# Crystals that contain zinc: effective electron mass, effective hole mass and band gap

This page collects calculated effective electron mass, effective hole mass and band gap for 15 crystals that contain zinc. The calculations used r2SCAN in the unnamed code. The crystal structures were relaxed beforehand with PBE. The mean atomic mass follows directly from each formula.

```json
[
  {"crystal": "Mg2Zn2Si4P3N5 (P1)", "electron mass (mₑ)": 0.582, "hole mass (mₑ)": 1.789, "band gap (eV)": 2.11, "mean atomic mass (u)": 28},
  {"crystal": "Ca3Zn2O5 (R-3m)", "electron mass (mₑ)": 0.372, "hole mass (mₑ)": 0.935, "band gap (eV)": 3.36, "mean atomic mass (u)": 33},
  {"crystal": "MgZnSi2P4 (P2_1)", "electron mass (mₑ)": 0.306, "hole mass (mₑ)": 0.411, "band gap (eV)": 1.78, "mean atomic mass (u)": 34},
  {"crystal": "Mg3ZnSn2O8 (Pm)", "electron mass (mₑ)": 0.293, "hole mass (mₑ)": 3.767, "band gap (eV)": 2.90, "mean atomic mass (u)": 36},
  {"crystal": "MgZnSnO4 (Pmc2_1)", "electron mass (mₑ)": 0.247, "hole mass (mₑ)": 3.944, "band gap (eV)": 2.19, "mean atomic mass (u)": 39},
  {"crystal": "MgZn3O4 (Cm)", "electron mass (mₑ)": 0.242, "hole mass (mₑ)": 0.810, "band gap (eV)": 1.68, "mean atomic mass (u)": 36},
  {"crystal": "MgZn5O6 (P3m1)", "electron mass (mₑ)": 0.222, "hole mass (mₑ)": 0.727, "band gap (eV)": 1.42, "mean atomic mass (u)": 37},
  {"crystal": "MgZn4CdO6 (P3m1)", "electron mass (mₑ)": 0.212, "hole mass (mₑ)": 0.709, "band gap (eV)": 0.76, "mean atomic mass (u)": 41},
  {"crystal": "Li2ZnSeO (P4/mmm)", "electron mass (mₑ)": 0.210, "hole mass (mₑ)": 0.352, "band gap (eV)": 0.71, "mean atomic mass (u)": 35},
  {"crystal": "InGaZnO4 (R3m)", "electron mass (mₑ)": 0.209, "hole mass (mₑ)": 1.168, "band gap (eV)": 1.58, "mean atomic mass (u)": 45},
  {"crystal": "CdZnS2 (P-4m2)", "electron mass (mₑ)": 0.169, "hole mass (mₑ)": 0.376, "band gap (eV)": 1.85, "mean atomic mass (u)": 60},
  {"crystal": "Zn3TeS2 (P3m1)", "electron mass (mₑ)": 0.160, "hole mass (mₑ)": 0.292, "band gap (eV)": 0.69, "mean atomic mass (u)": 65},
  {"crystal": "MgZn2Cd3O6 (P3m1)", "electron mass (mₑ)": 0.148, "hole mass (mₑ)": 0.492, "band gap (eV)": 0.64, "mean atomic mass (u)": 49},
  {"crystal": "Zn3CdSe2S2 (P3m1)", "electron mass (mₑ)": 0.143, "hole mass (mₑ)": 0.424, "band gap (eV)": 1.22, "mean atomic mass (u)": 66},
  {"crystal": "Zn3CdHgSe5 (Imm2)", "electron mass (mₑ)": 0.082, "hole mass (mₑ)": 0.206, "band gap (eV)": 0.84, "mean atomic mass (u)": 90}
]
```

The mean atomic mass and the effective electron mass tend to move in opposite directions. MgZnSnO4 and Li2ZnSeO go against this tendency. MgZnSnO4 has the higher mean atomic mass (39 u against 35 u), but its effective electron mass is larger (0.247 mₑ against 0.210 mₑ). Averaged over the 5 crystals that contain cadmium, the effective electron mass is 0.151 mₑ. For the rest it is 0.284 mₑ. The largest effective electron mass in the table belongs to Mg2Zn2Si4P3N5, at 0.582 mₑ. The smallest belongs to Zn3CdHgSe5, at 0.082 mₑ.